Films with (100) faces: mean nearest-neighbour distance and density of states near the Fermi level

Below are the mean nearest-neighbour distance and density of states near the Fermi level of 8 films with (100) faces. The calculations used PBEsol as implemented in GPAW.

\begin{tabular}{lrrrr}
\hline
crystal & crystal structure & film & mean nearest-neighbour distance (Å) & DOS within 0.2 eV of the Fermi level (states/eV per atom) \\
\hline
TiMoC(100) & I-4m2 & 4.2 Å & 2.05 & 0.722 \\
Co3BP2(100) & – & 8 Å, B at the surface & 2.10 & 0.622 \\
CoSbS(100) & Pmn2\_1 & 9.0 Å & 2.24 & 0.678 \\
ZrCo2Si2(100) & I4/mmm & 3.7 Å & 2.31 & 0.926 \\
NbAsP(100) & C2/m & 4.0 Å & 2.34 & 0.558 \\
Ti2NiIrSi2(100) & Pmn2\_1 & 3.7 Å & 2.40 & 1.016 \\
TiSi2(100) & Fddd & 7.1 Å & 2.46 & 0.636 \\
Ti2SiGe(100) & C2/m & 6.5 Å & 2.61 & 0.688 \\
\hline
\end{tabular}

The mean nearest-neighbour distance does not follow the density of states near the Fermi level in any clear way here. The mean nearest-neighbour distance is largest for Ti2SiGe(100), at 2.61 Å, and smallest for TiMoC(100), at 2.05 Å.